# Crystals of space group P-6m2 that contain antimony: Young's modulus, maximum zone-centre phonon frequency without LO shift, elastic constant C44 and elastic constant C33

Each row of the table is one of 6 crystals of space group P-6m2 that contain antimony. The columns hold Young's modulus, maximum zone-centre phonon frequency without LO shift, elastic constant C44 and elastic constant C33. These were obtained from calculations with r2SCAN in the unnamed code.

| crystal | Young's modulus (GPa) | max. phonon at Γ, no LO shift (cm⁻¹) | C44 (GPa) | C33 (GPa) |
|---|---|---|---|---|
| Mo2SbP | 264.6 | 394.92 | 147.9 | 376 |
| Mo2SbAs | 245.9 | 273.38 | 142.4 | 355 |
| InCu2Sb | 96.7 | 226.69 | 48.5 | 164 |
| LaPtSb | 83.4 | 183.96 | 35.1 | 118 |
| K2ZnCdSb2 | 43.6 | 193.15 | 11.7 | 26 |
| Na6BiSb | 32.5 | 198.67 | 8.8 | 48 |

The maximum zone-centre phonon frequency without LO shift is highest for Mo2SbP (394.92 cm⁻¹) and lowest for LaPtSb (183.96 cm⁻¹). Crystals with a higher maximum zone-centre phonon frequency without LO shift mostly have a higher elastic constant C33 as well. K2ZnCdSb2 and LaPtSb are an example of an exception. Although the maximum zone-centre phonon frequency without LO shift of K2ZnCdSb2 is higher, at 193.15 cm⁻¹ against 183.96 cm⁻¹, its elastic constant C33 is lower, at 26 GPa against 118 GPa.